## Band gaps calculated for crystals that contain boron

For 10 crystals that contain boron, the band gaps were calculated with r2SCAN, using VASP. The results are given in the table below. The crystal structures had been relaxed with rev-vdW-DF2 before these calculations were run. Unlike the other columns, the mean atomic mass comes from the formula alone, not from the calculations.

```
crystal	band gap (eV)	mean atomic mass (u)
AlBN2 (Pmmn)	3.97	16
BN (Fmm2)	3.91	12
AlB2N3 (Amm2)	3.53	15
AlBN2 (Amm2)	3.02	16
Al3B5As8 (Pmm2)	0.85	46
AlBP2 (Amm2)	0.00	25
ScBN2 (P-6m2)	0.00	21
AlGaB2As4 (Pmm2)	0.00	52
AlIn3B2N6 (Amm2)	0.00	40
AlBAs2 (Amm2)	0.00	47
```

In most cases, a larger band gap goes together with a lower mean atomic mass. One exception: Al3B5As8 has a larger band gap than ScBN2 (0.85 eV against 0.00 eV), while the mean atomic mass of Al3B5As8 is higher (46 u against 21 u).